The lattice thermal conductivity at 300 K, minimum direct gap and volume per atom of crystals that contain gallium

This table gives the lattice thermal conductivity at 300 K, minimum direct gap and volume per atom of 6 crystals that contain gallium. The figures were calculated, using r2SCAN within the unnamed code.

```
crystal	structure	lattice thermal conductivity at 300 K (W/(m K))	minimum direct gap (eV)	volume per atom (Å³)
Al4GaAs5	I-4	47	2.3	22.9
Ga2InAs3	Imm2	21	0.5	24.5
Ga2In4As3P3	P3m1	17	0.4	25.2
GaP	zinc blende	103	2.4	20.3
Ga3In2N5	I-4m2	77	0.9	12.9
Al2Ga3P5	R3m	49	2.3	20.4
```

For the volume per atom, the extremes are Ga2In4As3P3 (25.2 Å³) and Ga3In2N5 (12.9 Å³), the former being the largest and the latter the smallest. As a general trend, a crystal with a larger volume per atom tends to have a lower lattice thermal conductivity at 300 K. One case running against this is GaP, whose volume per atom (20.3 Å³) exceeds that of Ga3In2N5 (12.9 Å³) while its lattice thermal conductivity at 300 K (103 W/(m K)) is higher than that of Ga3In2N5 (77 W/(m K)). With volumes per atom of 20.3 Å³ and 20.4 Å³, GaP and Al2Ga3P5 are close in this respect, yet the lattice thermal conductivity at 300 K is 103 W/(m K) for the one and 49 W/(m K) for the other. If we separate out the 3 crystals that contain arsenic, their mean volume per atom comes to 24.2 Å³, compared with 17.9 Å³ for the rest.